Computed mean nearest-neighbour distance and surface energy across films that contain tungsten

Below are 15 films that contain tungsten with their mean nearest-neighbour distance and surface energy. All values were calculated in UPET 0.3.1 at the PET-OMAD-S level.

| crystal | crystal structure | film | mean nearest-neighbour distance (Å) | surface energy (J/m²) |
|---|---|---|---|---|
| W4Mo3(110) | I4/mmm | 6.7 Å | 2.6626 | 3.4 |
| WMo(001) | P2_1/m | 20.5 Å | 2.6558 | 3.6 |
| TaWMo3(010) | Cm | 8.9 Å | 2.6356 | 3.1 |
| Nb2WMo(010) | Cmm2 | 4.6 Å | 2.6194 | 2.6 |
| TaWMo(010) | Fmm2 | 4.6 Å | 2.5931 | 2.9 |
| WMoSi4(100) | C2/m | 3.9 Å | 2.5461 | 2.4 |
| WMo2Si6(001) | C222 | 6.5 Å | 2.5252 | 2.0 |
| Rh3W(0001) | P6_3/mmc | 4.4 Å | 2.5006 | 2.3 |
| HfWCN(11-20) | P3m1 | 5.9 Å | 2.0771 | 2.9 |
| WMoC(11-20) | P3m1 | 6.1 Å | 2.0542 | 3.4 |
| WMoO4(010) | Cmmm | 10.5 Å | 1.9438 | 1.5 |
| TaNbW2O8(010) | Cmm2 | 7.0 Å | 1.9355 | 1.4 |
| VWO4(010) | Cmmm | 6.7 Å | 1.8803 | 0.9 |
| WTeO6(10-10) | R-3 | 7.3 Å | 1.8392 | 0.9 |
| TiWO5(100) | Pmn2_1 | 9.5 Å | 1.7929 | 0.8 |

WMo(001) has the highest surface energy, at 3.6 J/m². TiWO5(100) has the lowest, at 0.8 J/m². Where the mean nearest-neighbour distance is larger, the surface energy tends to be higher as well. Compare Nb2WMo(010) with WMoC(11-20): Nb2WMo(010) has the larger mean nearest-neighbour distance (2.6194 Å against 2.0542 Å) but the lower surface energy (2.6 J/m² against 3.4 J/m²). Averaged over the 5 crystals that contain oxygen, the surface energy is 1.1 J/m². The remaining crystals average 2.9 J/m².